The table below lists the surface energy and mean nearest-neighbour distance of 12 films with (001) faces, calculated with SevenNet-l3i5 in SevenNet.

```
crystal	crystal structure	film	surface energy (J/m²)	mean nearest-neighbour distance (Å)
Fe4B3(001)	C2/c	7.4 Å	3.0	1.9279
TiO2(001)	I4_1/amd	9.7 Å	1.0	1.9509
PdF2(001)	rutile	8.7 Å	0.5	2.0598
TiN(001)	rock salt	18.9 Å	1.6	2.0943
Ti2NbCN2(001)	Immm	18.3 Å	2.1	2.1332
GdN(001)	rock salt	5.0 Å	0.7	2.2732
MnS2(001)	Pa-3	10.9 Å	0.7	2.2981
CoNiSiGe(001)	P2_1	13.8 Å	0.8	2.3382
CoRuSi2(001)	P2_1	9.1 Å	1.6	2.3535
Fe2Ni(001)	I4/mmm	22.2 Å	2.2	2.4480
NiCu2(001)	I4/mmm	5.3 Å	1.5	2.4844
ScAs(001)	rock salt	13.5 Å	0.6	2.7095
```

Of the crystals in the table, ScAs(001) has the largest mean nearest-neighbour distance at 2.7095 Å, and Fe4B3(001) the smallest at 1.9279 Å. Sorting the crystals by surface energy does not bring out any consistent trend in the mean nearest-neighbour distance.